Bulk modulus, lattice thermal conductivity at 300 K, longitudinal speed of sound and Young's modulus across crystals that contain arsenic

The bulk modulus, lattice thermal conductivity at 300 K, longitudinal speed of sound and Young's modulus in this table came from PBEsol calculations run in VASP, one for each of the 15 crystals that contain arsenic.

```
crystal,structure,bulk modulus (GPa),lattice thermal conductivity at 300 K (W/(m K)),longitudinal speed of sound (km/s),Young's modulus (GPa)
Ga4AsN3,P-43m,136.37,29.16,6.260,185.49
B3SbAsP,Imm2,134.76,177.05,7.564,270.50
AlB3As4,P-43m,113.24,100.68,6.905,199.63
Al3B2As3P2,R3m,91.80,19.52,6.747,133.14
Al3BAs4,P-43m,83.01,61.44,6.090,121.86
Al2GaAsP2,Cm,80.97,31.72,6.444,114.88
Al2AsP,P-4m2,79.40,50.25,6.664,108.24
GaAl3As4,R3m,71.56,36.71,5.538,101.81
Ga3In2As2P3,R3m,69.52,15.27,4.976,97.30
Al4SbAs3,I-42m,66.71,37.08,5.452,91.79
Al4Sb2AsP,I-42m,64.41,28.41,5.414,87.34
AlGa2In2As5,I-4m2,63.83,15.64,4.612,87.40
AlIn2SbAs2,Cm,54.60,10.80,4.190,69.93
In3Sb2As,Imm2,46.44,9.91,3.667,57.57
In2BiAs,I-42d,44.39,3.86,3.284,50.87
```

Crystals whose longitudinal speed of sound was higher usually had a lattice thermal conductivity at 300 K that was higher as well, with some exceptions. Take Al3B2As3P2 and Al4SbAs3. Al3B2As3P2 had a higher longitudinal speed of sound (6.747 km/s vs. 5.452 km/s) but a lower lattice thermal conductivity at 300 K (19.52 W/(m K) vs. 37.08 W/(m K)), which went against the trend. The 4 crystals that contain boron had a mean lattice thermal conductivity at 300 K of 89.67 W/(m K), compared with 24.44 W/(m K) for the others.